## Estimated Vickers hardness, elastic constant C12 and formation energy of crystals of space group P3m1

Listed here are 7 crystals of space group P3m1 with their estimated Vickers hardness, elastic constant C12 and formation energy, calculated with PBEsol in Quantum ESPRESSO 7.5.

| crystal | estimated Vickers hardness (GPa) | C12 (GPa) | formation energy (eV/atom) |
|---|---|---|---|
| AlBN2 | 21.7 | 160.3 | -1.0579 |
| Ga2InN3 | 11.9 | 104.6 | -0.3488 |
| GaBPN | 18.0 | 80.4 | -0.4889 |
| Ga3P2N | 7.9 | 66.2 | -0.2516 |
| In2AsP | 4.3 | 45.5 | -0.1904 |
| Al2SbAs | 4.9 | 41.2 | -0.2377 |
| AlIn2Sb3 | 3.5 | 31.5 | -0.0664 |

The formation energy and the estimated Vickers hardness put the crystals in opposite orders throughout. AlIn2Sb3 has the highest formation energy, at -0.0664 eV/atom, and AlBN2 the lowest, at -1.0579 eV/atom. The 4 crystals that contain nitrogen have a mean formation energy of -0.5368 eV/atom. The others have a mean of -0.1648 eV/atom.